Density, degree of spin polarisation near the Fermi level, volume per atom and formation energy of crystals of space group P-62m: calculated values

Listed below are 10 crystals of space group P-62m together with their density, degree of spin polarisation near the Fermi level, volume per atom and formation energy. These quantities were computed with PBEsol, and the calculations were run in VASP 6.6.1.

```
crystal,density (g/cm³),degree of spin polarisation (%),volume per atom (Å³),formation energy (eV/atom)
Li6CoSn2,3.7,60.1,17.044,-0.0577
Zr3Co3SiGe2,7.8,4.5,14.777,-0.7885
Sc3TiO6,3.3,52.6,13.921,-3.2385
MgFeGe,5.6,48.1,15.123,-0.1100
La3TiO6,4.7,74.5,19.801,-3.1941
Li6CoPb2,5.3,58.2,17.979,0.0163
MnFeP,7.1,45.8,11.103,-0.6289
GaFe6Ge2,8.5,44.6,11.879,-0.0917
V3P2Se3,6.0,18.2,15.747,-0.3268
Y3TiO6,4.1,69.6,16.797,-3.2689
```

Of all the entries, La3TiO6 shows the highest degree of spin polarisation near the Fermi level (74.5 %), while Zr3Co3SiGe2 shows the lowest degree of spin polarisation near the Fermi level (4.5 %). Crystals with a higher degree of spin polarisation near the Fermi level generally have a lower density, although the relation is not strict. One deviation concerns La3TiO6 and Sc3TiO6. The degree of spin polarisation near the Fermi level is higher for La3TiO6, at 74.5 % against 52.6 %, but the density of La3TiO6, 4.7 g/cm³, is higher than that of Sc3TiO6, 3.3 g/cm³.